Results for crystals that contain zirconium: density and volume per atom

Below are calculated values for 13 crystals that contain zirconium. The table gives the density and volume per atom, computed with PBE in VASP. The mean atomic mass is not a result of the calculations. It follows from the formula.

```
crystal     structure  density (g/cm³)  mean atomic mass (u)  volume per atom (Å³)
ZrSi5N8            Pm             3.49                    25                  11.7
ZrHfTiS6         P3m1             5.11                    57                  18.4
CaZrNb2O8          C2             5.12                    37                  12.0
KLaZr2O6         Pmma             5.33                    46                  14.2
ZrHf2S6          Immm             5.86                    71                  20.2
Zr2Si          I4/mcm             5.99                    70                  19.4
BaSrZrRuO6         Cm             6.16                    51                  13.8
Zr3HfO8          Cmmm             6.18                    48                  13.0
Sr2ZrPbO6      P4/mbm             6.41                    57                  14.8
Zr3Hf2Se10       R-3m             7.04                    95                  22.3
Zr5Hf3Si8          Pm             7.20                    76                  17.5
Zr2Co2BiSb      P-4m2             8.97                   105                  19.5
ZrTaZnPt         P4mm            12.53                   133                  17.6
```

As a tendency, the volume per atom is larger in crystals whose mean atomic mass is higher. ZrTaZnPt and ZrHf2S6 go against this. ZrTaZnPt has a higher mean atomic mass (133 u against 71 u), yet its volume per atom is smaller (17.6 Å³ against 20.2 Å³).

Likewise, Zr5Hf3Si8 and ZrHfTiS6 run against the tendency. For Zr5Hf3Si8, the mean atomic mass is 76 u and the volume per atom is 17.5 Å³. For ZrHfTiS6, the values are 57 u and 18.4 Å³. So Zr5Hf3Si8 has the higher mean atomic mass but the smaller volume per atom. The volume per atom ranges from 11.7 Å³ for ZrSi5N8 to 22.3 Å³ for Zr3Hf2Se10.